Values of density of states near the Fermi level and Fermi velocity were computed with r2SCAN in GPAW for 12 crystals with the half-Heusler structure. They are listed below. All structures used here had previously been relaxed with PBEsol. The mean atomic mass is not a result of the calculations. It follows directly from the chemical formula.

| crystal | DOS within 0.2 eV of the Fermi level (states/eV per atom) | mean Fermi velocity (×10⁵ m/s) | mean atomic mass (u) |
|---|---|---|---|
| HfCoSb | 1.012 | 1.129 | 119.73 |
| HfCoAs | 0.980 | 1.262 | 104.12 |
| HfCoBi | 0.682 | 1.475 | 148.80 |
| VNiSi | 1.109 | 1.522 | 45.91 |
| CoMoSi | 0.997 | 1.997 | 60.99 |
| HfCoSi | 0.875 | 2.307 | 88.50 |
| MnIrSb | 0.488 | 5.236 | 122.97 |
| NiPdSi | 0.547 | 7.370 | 64.40 |
| ZnNiSb | 0.353 | 8.964 | 81.94 |
| InAuPd | 0.412 | 10.138 | 139.40 |
| MgAuSn | 0.332 | 10.435 | 113.33 |
| InCuAu | 0.378 | 11.440 | 125.11 |

A higher density of states near the Fermi level usually goes together with a lower Fermi velocity in this table. The trend is broken by VNiSi and HfCoAs. With 1.109 states/eV per atom, VNiSi has a higher density of states near the Fermi level than HfCoAs with 0.980 states/eV per atom, but the Fermi velocity of VNiSi (1.522 ×10⁵ m/s) is higher than that of HfCoAs (1.262 ×10⁵ m/s). The mean density of states near the Fermi level is 0.374 states/eV per atom for the 3 crystals that contain gold and 0.783 states/eV per atom for all other crystals in the table.